### Calculated net spin moment per atom and density of states near the Fermi level for crystals that contain tellurium

The table lists the net spin moment per atom and density of states near the Fermi level of 9 crystals that contain tellurium, calculated with LAK in VASP. All crystal structures had been relaxed with another method, PBE+D3(BJ), before these runs. Mean atomic mass is fixed by the formula and is not a result of the calculations.

```
crystal            mean atomic mass (u)  net moment per atom (μB)  DOS within 0.2 eV of the Fermi level (states/eV per atom)
Mn4Te3Se (P4mm)                   85.19                     1.325                                                        0.9
Fe4Te3Se (P4mm)                   85.64                     1.299                                                        0.6
VPtTe4 (P2/m)                    126.07                     0.298                                                        0.4
ReTeS (P-6m2)                    115.29                     0.287                                                        0.5
Re2TeSeS2 (P3m1)                 107.19                     0.240                                                        0.5
ScVTe2Se2 (P-6m2)                 84.84                     0.233                                                        0.4
ReMoTeS3 (P3m1)                   84.32                     0.155                                                        0.3
ReWTeS3 (P3m1)                    98.97                     0.149                                                        0.2
Cr4Te3Se (P4mm)                   83.72                     0.142                                                        0.4
```

Where the net spin moment per atom is larger, the density of states near the Fermi level is usually higher too. VPtTe4 and Re2TeSeS2 are an exception. With 0.298 μB against 0.240 μB, VPtTe4 has the larger net spin moment per atom, yet its density of states near the Fermi level of 0.4 states/eV per atom is lower than the 0.5 states/eV per atom of Re2TeSeS2. ReMoTeS3 also deviates. Its net spin moment per atom of 0.155 μB is larger than the 0.142 μB of Cr4Te3Se, but its density of states near the Fermi level of 0.3 states/eV per atom is lower than the 0.4 states/eV per atom of Cr4Te3Se. Mn4Te3Se tops the table in net spin moment per atom with 1.325 μB, while Cr4Te3Se is at the bottom with 0.142 μB.